Calculated volume per atom, Young's modulus and elastic constant C33 for a set of crystals that contain zirconium

We report volume per atom, Young's modulus and elastic constant C33 of 14 crystals that contain zirconium, all computed with r2SCAN+rVV10 using the unnamed plane-wave code.

```
crystal             volume per atom (Å³)  Young's modulus (GPa)  C33 (GPa)
ZrSe2 (CdI2 type)                   25.6                   58.4         38
ZrSeS (P3m1)                        24.2                   59.8         37
Zr2SeS3 (P3m1)                      23.5                   61.1         37
ZrS2 (CdI2 type)                    22.8                   63.1         37
ZrWTe2S2 (P-6m2)                    22.6                   24.5         48
ZrMoS4 (P-6m2)                      20.2                   62.2         45
ZrTiPb2O6 (P4mm)                    13.6                  137.7        126
ZrTiSn2O6 (R3m)                     13.4                  121.2        162
ZrTiSnPbO6 (R3m)                    13.4                  128.0        207
ZrTiPb2O6 (P4/mmm)                  13.2                  243.8        327
Sr2ZrTiO6 (P4/mmm)                  13.0                  274.3        351
Ca2ZrTiO6 (P4/mmm)                  12.6                  258.6        364
Mg2ZrTiO6 (P4/mmm)                  12.3                  216.1        357
Li2ZrWO6 (P4/m)                     11.6                  222.8        481
```

Crystals with a larger volume per atom mostly have a lower Young's modulus. The trend does not hold for Sr2ZrTiO6 and Li2ZrWO6: with a larger volume per atom (13.0 Å³ against 11.6 Å³), Sr2ZrTiO6 has a higher Young's modulus (274.3 GPa against 222.8 GPa). Among these crystals, Sr2ZrTiO6 shows the highest Young's modulus and ZrWTe2S2 the lowest, with 274.3 GPa and 24.5 GPa. In the series Mg2ZrTiO6 216.1 GPa, Ca2ZrTiO6 258.6 GPa, Sr2ZrTiO6 274.3 GPa, the Young's modulus increases steadily. Despite similar volumes per atom, 13.4 Å³ and 13.2 Å³, the Young's modulus of ZrTiSnPbO6 (128.0 GPa) differs clearly from that of ZrTiPb2O6 (P4/mmm) (243.8 GPa).